For 10 crystals that contain barium, the minimum direct gap and effective electron mass were calculated with WC using Quantum ESPRESSO, and the results are gathered in the following table. The geometries were not relaxed anew here, but taken from an earlier relaxation with PBEsol. The column of mean atomic masses stands apart from the rest, as these values follow from the formula rather than from the calculations.

| crystal | structure | mean atomic mass (u) | minimum direct gap (eV) | electron mass (mₑ) |
|---|---|---|---|---|
| Ba2ScNbO6 | Pmm2 | 50.9 | 1.244 | 0.807 |
| Ba2ZrTiO6 | P4mm | 51.0 | 2.494 | 0.598 |
| BaSrTi2O6 | P4mm | 41.7 | 2.215 | 0.571 |
| BaClF | P4/nmm | 63.9 | 5.221 | 0.543 |
| BaBrF | P4/nmm | 78.7 | 4.652 | 0.509 |
| BaIF | P4/nmm | 94.4 | 3.732 | 0.462 |
| Ba2TiPbO6 | P4mm | 62.6 | 1.529 | 0.447 |
| Ba2SnO4 | I4/mmm | 65.3 | 3.047 | 0.380 |
| BaPbCl6 | R-3m | 69.7 | 0.360 | 0.221 |
| BaHfS3 | P4mm | 82.4 | 0.918 | 0.212 |

Of all the crystals listed, Ba2ScNbO6 shows the largest effective electron mass (0.807 mₑ), while the smallest effective electron mass belongs to BaHfS3 (0.212 mₑ). Broadly speaking, the mean atomic mass falls as the effective electron mass rises in this set, so that crystals with a larger effective electron mass mostly show a lower mean atomic mass.

BaIF runs against this tendency: its effective electron mass of 0.462 mₑ is larger than that of BaPbCl6 (0.221 mₑ), yet its mean atomic mass, 94.4 u, is higher than the 69.7 u found for BaPbCl6. The series BaClF 0.543 mₑ, BaBrF 0.509 mₑ, BaIF 0.462 mₑ replaces one element by its heavier counterparts in the same group, and with each replacement the effective electron mass decreases. For the 5 crystals that contain oxygen, the effective electron mass averages 0.561 mₑ, whereas for the remaining crystals it averages 0.389 mₑ.